# Computed band gaps for crystals that contain hydrogen

The table lists the band gaps of 12 crystals that contain hydrogen, calculated with PBEsol+D3 in GPAW 26.7.0. Before the property calculations, each structure was relaxed with r2SCAN+D3(BJ). Unlike the calculated columns, the mean atomic mass comes from the formula.

```
crystal,mean atomic mass (u),band gap (eV)
H2C6S2I2O (P-1),31,0.000
Ge2H2O3 (R-3),28,4.253
ZnCdH4O4 (P2/m),25,1.890
H2C11OF4 (P-1),13,1.752
CuGeH12N2O6 (P-1),12,0.643
H3C4N (P-1),8,0.155
H11C19 (P2_1/c),8,1.290
H16C11O2 (P-1),6,2.855
H2O (Cmc2_1),6,6.068
H2O (P4_2nm),6,5.576
H2O (I4_1/amd),6,5.468
H2O (C222_1),6,5.642
```

H2O (Cmc2_1) has the largest band gap (6.068 eV) and H2C6S2I2O the smallest band gap (0.000 eV). In most cases, the larger the band gap, the lower the mean atomic mass. Compared with H3C4N, Ge2H2O3 has a larger band gap (4.253 eV versus 0.155 eV) and yet a higher mean atomic mass (28 u versus 8 u). The mean band gap is 1.210 eV among the 5 crystals that contain carbon and 4.220 eV among the rest. Band gaps calculated with PBEsol+D3 are usually smaller than measured ones. Calculations of this kind do not show whether all of these crystals can be made. Some of them exist only on paper.